The following table holds calculated elastic constant C12, mean nearest-neighbour distance and Young's modulus for 10 crystals that contain phosphorus. UPET was used with PET-OMat-S for all of them.

| crystal | C12 (GPa) | mean nearest-neighbour distance (Å) | Young's modulus (GPa) |
|---|---|---|---|
| CsCd4P3 (P4/mmm) | 13.9 | 2.8213 | 37 |
| In5SbP4 (I-4m2) | 23.1 | 2.6192 | 68 |
| InB2AsP2 (P3m1) | 30.8 | 2.1069 | 130 |
| Ga3In4AsP6 (R3m) | 37.5 | 2.4796 | 88 |
| In4As3P (I-42m) | 38.1 | 2.6271 | 70 |
| Ga3InP4 (P3m1) | 45.0 | 2.4079 | 104 |
| ZnSiAsP (R3m) | 66.2 | 2.3525 | 69 |
| GaIn2As2P5 (R3m) | 66.6 | 2.4337 | 55 |
| NbMnP2 (P-3m1) | 67.3 | 2.4079 | 223 |
| B2PN (R3m) | 83.3 | 1.6928 | 434 |

The mean nearest-neighbour distance ranges from 1.6928 Å for B2PN to 2.8213 Å for CsCd4P3. As a rule, a higher Young's modulus goes with a smaller mean nearest-neighbour distance in this table. The tendency does not hold for In4As3P and GaIn2As2P5. The Young's modulus of In4As3P is 70 GPa, that of GaIn2As2P5 is 55 GPa. The mean nearest-neighbour distance of In4As3P is 2.6271 Å, that of GaIn2As2P5 is 2.4337 Å, so it is larger for In4As3P.